# Table of densities of states near the Fermi level for crystals of space group Cmmm

Values of densities of states near the Fermi level for 11 crystals of space group Cmmm are given below. They were computed with the unnamed plane-wave code using r2SCAN+SOC. Before the property calculations, each structure was relaxed with PBEsol. The mean atomic mass listed for each crystal follows directly from its formula.

| crystal | DOS within 0.2 eV of the Fermi level (states/eV per atom) | mean atomic mass (u) |
|---|---|---|
| TiW | 1.25 | 115.9 |
| HfTiC | 0.53 | 79.5 |
| ZrTiN | 0.48 | 51.0 |
| WMo | 0.47 | 139.9 |
| TiWC | 0.46 | 81.2 |
| HfTiN | 0.43 | 80.1 |
| NbW5 | 0.38 | 168.7 |
| TaWSi4 | 0.22 | 79.5 |
| TaSbSe4 | 0.21 | 103.1 |
| TaBiSe4 | 0.17 | 117.6 |
| TaInSe4 | 0.17 | 101.9 |

In this table, density of states near the Fermi level does not follow mean atomic mass in any clear way. Mean density of states near the Fermi level: 0.19 states/eV per atom for the 4 crystals that contain tantalum, 0.57 states/eV per atom for the rest.